Calculated minimum direct gaps for 9 crystals of space group Pc follow. Method: PBEsol, program: GPAW 26.7.0. Atomic masses were taken from the formulas. They are not calculation output.

| crystal | mean atomic mass (u) | minimum direct gap (eV) |
|---|---|---|
| Fe2GeSeS2 | 54.57 | 0.35 |
| CdPdP4 | 57.12 | 0.47 |
| HgPdP4 | 71.82 | 0.57 |
| HfTiS4 | 59.10 | 0.62 |
| ZnPdP4 | 49.28 | 0.82 |
| CaZrCu2S4 | 48.33 | 1.00 |
| MgZnO2 | 30.42 | 1.88 |
| SnSiO4 | 35.13 | 3.31 |
| HfGeO4 | 52.52 | 3.66 |

- Of all entries, HfGeO4 shows the largest minimum direct gap (3.66 eV) and Fe2GeSeS2 the smallest (0.35 eV).
- In most pairs of crystals, the one with the larger minimum direct gap has the lower mean atomic mass.
- An exception: HgPdP4 has a larger minimum direct gap than Fe2GeSeS2 (0.57 eV, 0.35 eV), while its mean atomic mass of 71.82 u is higher than the 54.57 u of Fe2GeSeS2.
- Down the group, minimum direct gap does not change in one direction: ZnPdP4 0.82 eV, CdPdP4 0.47 eV, HgPdP4 0.57 eV.